Elastic constant C12, Young's modulus and maximum zone-centre phonon frequency without LO shift of crystals with the Heusler structure

Below you'll find elastic constant C12, Young's modulus and maximum zone-centre phonon frequency without LO shift of 12 crystals with the Heusler structure, as calculated with PBEsol in Quantum ESPRESSO. Unlike the other columns, the mean atomic mass follows from the formula alone.

```
crystal  C12 (GPa)  Young's modulus (GPa)  mean atomic mass (u)  max. phonon at Γ, no LO shift (cm⁻¹)
TaAlFe2     140.15                    372                 79.91                                 346.3
AlGaCo2     163.89                    252                 53.64                                 344.0
TaAlNi2     189.80                    166                 81.33                                 303.6
LiAl2Rh     108.04                    165                 40.95                                 454.4
ScNi2Sn     122.00                    152                 70.26                                 247.7
LiAlCu2      89.97                    125                 40.25                                 442.5
LiGa2Ir     131.25                    118                 84.65                                 383.8
Li2TiAl      44.92                    117                 22.18                                 473.9
LiGa2Rh     114.57                    114                 62.32                                 395.5
LiIn2Rh      92.42                    113                 84.87                                 342.9
LiAg2Si      83.14                    103                 62.69                                 357.4
Ca2AuP       25.73                     89                 77.03                                 200.8
```

For Ca2AuP the Young's modulus is 89 GPa, the lowest in the set, whereas TaAlFe2 reaches 372 GPa, the highest. By and large, the Young's modulus is higher for crystals whose elastic constant C12 is higher. Against the tendency, LiGa2Ir and LiAl2Rh stand the other way round in Young's modulus: LiGa2Ir has the higher elastic constant C12 (131.25 GPa vs. 108.04 GPa), but a Young's modulus of 118 GPa, which is lower than 165 GPa. If you take the 6 crystals that contain aluminium, their Young's modulus averages 200 GPa, while the rest come to 115 GPa.